Table of sheets that contain tellurium with their electron affinity and ionisation energy

The table below lists the electron affinity and ionisation energy of 8 sheets that contain tellurium, all calculated with rVV10 in VASP.

```
crystal,form,electron affinity (eV),ionisation energy (eV)
WTeSe,2 layers,3.5,4.287
WTe2,4 layers,3.9,4.763
WMoTe4,2 layers,3.9,4.894
ThTe2I2,single layer,4.2,5.603
As2Te2S,"parallel, Te over Te",4.3,5.010
SnSb2Te4,"turned 180°, Te over Te",4.5,5.015
GeBiTe3,4 layers,4.9,5.080
ThTe3,2 layers,5.2,5.604
```

Going up in ionisation energy, the electron affinity mostly goes up as well: a higher ionisation energy tends to come with a larger electron affinity. A case that breaks the pattern is ThTe2I2. Its ionisation energy is higher than that of SnSb2Te4 (5.603 eV vs. 5.015 eV), and still its electron affinity is smaller, 4.2 eV against 4.5 eV for SnSb2Te4.

Of all the crystals listed, ThTe3 has the highest ionisation energy and WTeSe the lowest ionisation energy: 5.604 eV and 4.287 eV, respectively. For the 3 crystals that contain tungsten, the mean ionisation energy is 4.648 eV. For all the others it is 5.262 eV. Compare ThTe2I2 (ionisation energy 5.603 eV, electron affinity 4.2 eV) with ThTe3 (ionisation energy 5.604 eV, electron affinity 5.2 eV): close in the first, clearly apart in the second.